The 9 crystals of three elements in the table below were calculated with PBE in VASP 6.6.1, and for each we give the band gap, longitudinal speed of sound and transverse speed of sound.

```
crystal                    band gap (eV)  longitudinal speed of sound (km/s)  transverse speed of sound (km/s)
Al2NiRh (P4/mmm)                    0.00                               6.332                              3.35
PbZrO3 (cubic perovskite)           2.33                               5.764                              3.15
KNa3F4 (Pm-3m)                      5.47                               5.304                              3.07
Ga4SbP3 (Amm2)                      0.00                               5.195                              3.07
Pd5PtSi3 (Amm2)                     0.00                               4.959                              2.27
Pt4SiGe (Cmmm)                      0.00                               4.293                              2.03
Mg3ScAg4 (Im-3m)                    0.00                               4.047                              1.99
CsPbF3 (cubic perovskite)           2.95                               3.320                              1.72
Cs2SnCl6 (Fm-3m)                    2.67                               2.139                              1.19
```

At the top end of the longitudinal speed of sound values sits Al2NiRh with 6.332 km/s. At the bottom end is Cs2SnCl6 with 2.139 km/s. The transverse speed of sound and the longitudinal speed of sound largely go together in this set: a higher transverse speed of sound usually comes with a higher longitudinal speed of sound.

As is common with PBE, the calculated band gaps tend to be smaller than those found in measurements.